The outward shift of the neighbours, maximum shift of a host atom and defect formation energy shown here for 9 point defects in crystals that contain potassium were not measured but calculated, with SevenNet-l3i5 as implemented in SevenNet 0.13.0.

| crystal | crystal structure | defect | mean outward shift of neighbours (Å) | max. shift of a host atom (Å) | defect formation energy (eV) |
|---|---|---|---|---|---|
| K4ZnAsP | R3m | Zn vacancy, cell of 27 atoms | -1.13 | 2.09 | 1.23 |
| K2ZrSb2S6 | P-3 | S-on-Sb antisite, cell of 33 atoms | -0.19 | 0.34 | 1.43 |
| K5Te3 | I4/m | K vacancy (15-fold site), cell of 31 atoms | -0.04 | 0.38 | 1.74 |
| RbKAl2F8 | Cmmm | F vacancy (site 3 of 3), cell of 23 atoms | 0.06 | 0.24 | 5.99 |
| K2TiF6 | P-3m1 | K vacancy, cell of 26 atoms | 0.06 | 0.20 | 5.45 |
| KAuF4 | I4/mcm | F vacancy, cell of 23 atoms | 0.10 | 0.24 | 2.68 |
| KYSO | Pmm2 | K vacancy, cell of 31 atoms | 0.11 | 0.36 | 2.18 |
| KMgF3 | cubic perovskite | F vacancy, cell of 34 atoms | 0.18 | 0.18 | 5.77 |
| KH3F4 | R-3c | F vacancy (next to 3 H), cell of 31 atoms | 0.20 | 0.20 | 5.89 |

The highest defect formation energy in the table was found for the F vacancy in RbKAl2F8 (5.99 eV), the lowest for the Zn vacancy in K4ZnAsP (1.23 eV). On the whole, the maximum shift of a host atom decreased as the defect formation energy increased, so that crystals with a higher defect formation energy mostly had a smaller maximum shift of a host atom. A comparison of the F vacancy in RbKAl2F8 and the K vacancy in K2TiF6 gave a contrary result: the F vacancy in RbKAl2F8 had a higher defect formation energy (5.99 eV, against 5.45 eV for the K vacancy in K2TiF6), but its maximum shift of a host atom was larger (0.24 Å, against 0.20 Å). The defect energies were calculated for neutral defects, with atoms exchanged against the pure elements.